## Minimum direct gaps of crystals that contain oxygen

The values in the table are computed ones: the minimum direct gaps of 12 crystals that contain oxygen, from LAK runs in VASP 6.6.1. The crystal structures were relaxed beforehand with PBE, a different method from the one used for these values. We list the mean atomic mass as well, but it is fixed by the formula and not computed in these runs.

| crystal | structure | minimum direct gap (eV) | mean atomic mass (u) |
|---|---|---|---|
| TiVO3 | R3c | 0.850 | 29.36 |
| SrSnBi2O6 | R32 | 1.116 | 72.03 |
| La2ZnNiO6 | R-3 | 1.607 | 49.79 |
| TiAl2PbO6 | Imm2 | 2.103 | 40.50 |
| Si2GePbN4O2 | P1 | 2.116 | 42.40 |
| HfPbSO2 | P4/mmm | 2.250 | 89.95 |
| NbPb2BiO6 | Amm2 | 2.369 | 81.23 |
| MgZnO2 | P-4m2 | 2.603 | 30.42 |
| MgGeO3 | I4/mcm | 3.141 | 28.99 |
| BaTi2PbO6 | Pmm2 | 3.213 | 53.63 |
| Sr2SnO4 | I4/mmm | 3.832 | 51.14 |
| NaLaZr2O6 | Imm2 | 4.484 | 44.03 |

Knowing the minimum direct gap of a crystal in this table tells you little about its mean atomic mass. The minimum direct gap spans the range from 0.850 eV for TiVO3 to 4.484 eV for NaLaZr2O6.